### Crystals that contain aluminium and their volume per atom and elastic constant C11

Below you'll find volume per atom and elastic constant C11 for 10 crystals that contain aluminium. These are calculated values. I used CP2K with PBE. The mean atomic mass is not a result of the runs. It comes from the formula.

| crystal | mean atomic mass (u) | volume per atom (Å³) | C11 (GPa) |
|---|---|---|---|
| AlSbP2 (R3m) | 52.67 | 26.86 | 96.00 |
| AlGaSbP (P3m1) | 62.36 | 25.56 | 99.57 |
| Al4AsP2N (R3m) | 32.35 | 18.81 | 126.58 |
| AlAs (rock salt) | 50.95 | 18.73 | 160.89 |
| VAl (P4/mmm) | 38.96 | 14.22 | 308.80 |
| AlNi2Mo (Heusler) | 60.08 | 12.90 | 210.30 |
| LaAlO3 (R-3c) | 42.78 | 11.21 | 338.86 |
| InAlN2 (P4/mmm) | 42.45 | 11.15 | 392.39 |
| MnAlCoSi (F-43m) | 42.23 | 11.10 | 351.11 |
| ScAlO3 (R32) | 23.99 | 10.32 | 359.79 |

Crystals with a higher elastic constant C11 mostly have a smaller volume per atom. It's a tendency, not a rule. The trend breaks for VAl and AlNi2Mo. Their elastic constants C11 are 308.80 GPa and 210.30 GPa, their volumes per atom 14.22 Å³ and 12.90 Å³. So VAl has the higher elastic constant C11 but a larger volume per atom. I split the table. The 3 crystals that contain phosphorus average 107.38 GPa in elastic constant C11. The remaining ones average 303.16 GPa.

Keep in mind that some of these crystals exist only on paper. The calculations do not tell us whether all of them can be made.